The table below lists the gap between filled and empty levels and substitution energy of 8 zirconium-doped crystals, all calculated with PBE+D3(BJ) in VASP.

```
crystal   crystal structure                                                             defect  gap between filled and empty levels (eV)  substitution energy (eV)
HfSeS                  P2/m  Zr-doped, −3% biaxial strain in the (100) plane, cell of 24 atoms                                       0.0                       0.1
Hf3SeS5                P3m1                                         Zr-doped, cell of 36 atoms                                       0.4                       0.1
Hf5Se4S6               P3m1                                         Zr-doped, cell of 45 atoms                                       0.1                       0.1
HfSe2             CdI2 type                                         Zr-doped, cell of 27 atoms                                       0.2                       0.0
HfIN                   R-3m                                         Zr-doped, cell of 24 atoms                                       0.9                       0.1
TiSnSeS3               P3m1                                         Zr-doped, cell of 24 atoms                                       0.0                      -2.8
Bi3SbTe6                 Cm                                         Zr-doped, cell of 30 atoms                                       0.0                      -1.0
HfTiCl8                  P2                                         Zr-doped, cell of 40 atoms                                       2.4                      -1.3
```

On average, the gap between filled and empty levels is 0.1 eV for the 5 crystals that contain selenium, and 1.1 eV for the others. No clear pattern connects substitution energy with gap between filled and empty levels across the table. Every defect is neutral. The energies count atoms as exchanged with the pure elements.